For 12 crystals of the CdI2 type, the lattice parameters a were calculated with PBEsol using Quantum ESPRESSO. The values are given below. Unlike the other columns, the mean atomic mass is taken from the formula rather than from the calculations.

\begin{tabular}{lrr}
\hline
crystal & mean atomic mass (u) & a (Å) \\
\hline
CuSn2 & 100 & 3.56 \\
PdTe2 & 121 & 4.05 \\
Al2Co & 38 & 2.75 \\
Al2Cu & 39 & 2.83 \\
Nb2Ge & 86 & 3.33 \\
Ta2C & 125 & 3.09 \\
Ti2N & 37 & 2.97 \\
Sc2C & 34 & 3.29 \\
Al2Pb & 87 & 3.21 \\
Ta2Nb & 152 & 2.90 \\
TiMo2 & 80 & 4.38 \\
Cu2Pt & 107 & 2.66 \\
\hline
\end{tabular}

The smallest lattice parameter a is obtained for Cu2Pt (2.66 Å) and the largest lattice parameter a for TiMo2 (4.38 Å). Within this table, lattice parameter a cannot be predicted from mean atomic mass in any evident way.